Calculations with PBE+D3(BJ) in GPAW 26.7.0 give the substitution energy and gap between filled and empty levels for each of the 7 point defects in crystals that contain aluminium in the table.

```
crystal,crystal structure,defect,substitution energy (eV),gap between filled and empty levels (eV)
Al4TeSeS2,P3m1,"Si-doped, cell of 32 atoms",1.888,0.00
Al2Cu2Bi2S3Cl8,P6_3/m,"Sb-doped, cell of 34 atoms",0.388,1.17
Al3Ga5Se8,P3m1,"Ge-doped, cell of 48 atoms",1.737,0.00
Al8Se7S,P3m1,"As-doped, cell of 64 atoms",1.946,0.05
Al4TeSe2S,P3m1,"Si-doped, +0.75% biaxial strain in the (0001) plane, cell of 32 atoms",1.750,0.00
AlGa3P4,P-4m2,"As-doped, cell of 32 atoms",0.226,1.58
AlPS4,P222,"Br-doped, cell of 24 atoms",0.317,0.46
```

On the whole, the substitution energy and the gap between filled and empty levels move in opposite directions: where the substitution energy is higher, the gap between filled and empty levels is mostly smaller. Not every pair follows the tendency. As-doped Al8Se7S has the higher substitution energy (1.946 eV, compared with 1.737 eV for Ge-doped Al3Ga5Se8), yet its gap between filled and empty levels is larger (0.05 eV, compared with 0.00 eV). A mean gap between filled and empty levels of 0.01 eV is found for the 4 crystals that contain selenium, against 1.07 eV for the remaining ones. All defects are taken as neutral. Their energies refer to atoms exchanged with the pure elements.